## Calculated values of change in volume per atom, maximum gap near the Fermi level and distance to the site's neighbours for point defects in crystals that contain oxygen

This brief records the change in volume per atom, maximum gap near the Fermi level and distance to the site's neighbours calculated for 17 point defects in crystals that contain oxygen. All values came from r2SCAN calculations run in VASP.

```
crystal     crystal structure                      defect  change in volume (%)  max. gap near the Fermi level (eV)  mean distance to neighbours (Å)
K2O              antifluorite   N-doped, cell of 24 atoms                   1.9                               1.187                            2.836
SnO2                   rutile                    6.25% Ge                   8.2                               0.765                            2.432
SiGe3O8                  Cmmm  As-doped, cell of 24 atoms                  28.8                               0.906                            2.422
HfSiO4               I4_1/amd                      25% Na                   3.6                               4.626                            2.354
Zr2HfTiO8                Cmmm                    12.5% La                   2.6                               2.972                            2.333
MgZnO2                   P3m1  Sn-doped, cell of 36 atoms                   2.9                               1.477                            2.240
ThTi2O6                  C2/c                      25% In                   3.6                               2.787                            2.151
RbLuO2                   R-3m                      25% Hf                  −2.0                               3.916                            2.145
MgScGaO4                  R3m  In-doped, cell of 28 atoms                   3.7                               3.310                            2.083
ScAlO3                    R3c  Ge-doped, cell of 40 atoms                   2.7                               3.803                            2.054
GaAgO2                   R-3m  Au-doped, cell of 28 atoms                   0.1                               1.030                            2.046
BaNaHfNbO6              F-43m  Ta-doped, cell of 40 atoms                   0.0                               2.971                            1.994
BaSrTi2O6                Amm2  Ta-doped, cell of 30 atoms                   1.0                               2.426                            1.989
Cr2CoO4                spinel  Ni-doped, cell of 28 atoms                  −0.3                               0.775                            1.959
AlGaO3                    R3c                    12.5% Si                   0.8                               4.410                            1.825
AgReO4                 I4_1/a  Tc-doped, cell of 24 atoms                  −0.8                               2.039                            1.723
NbAsO5                 P4/nmm  Si-doped, cell of 28 atoms                  −1.4                               3.905                            1.625
```

The largest change in volume per atom in the table belonged to As-doped SiGe3O8 (28.8 %), the smallest to RbLuO2 with 25% Hf (−2.0 %). Where the distance to the site's neighbours was larger, the change in volume per atom was usually larger too. Against this, N-doped K2O had a larger distance to the site's neighbours than In-doped MgScGaO4 (2.836 Å and 2.083 Å), while its change in volume per atom was smaller (1.9 % and 3.7 %).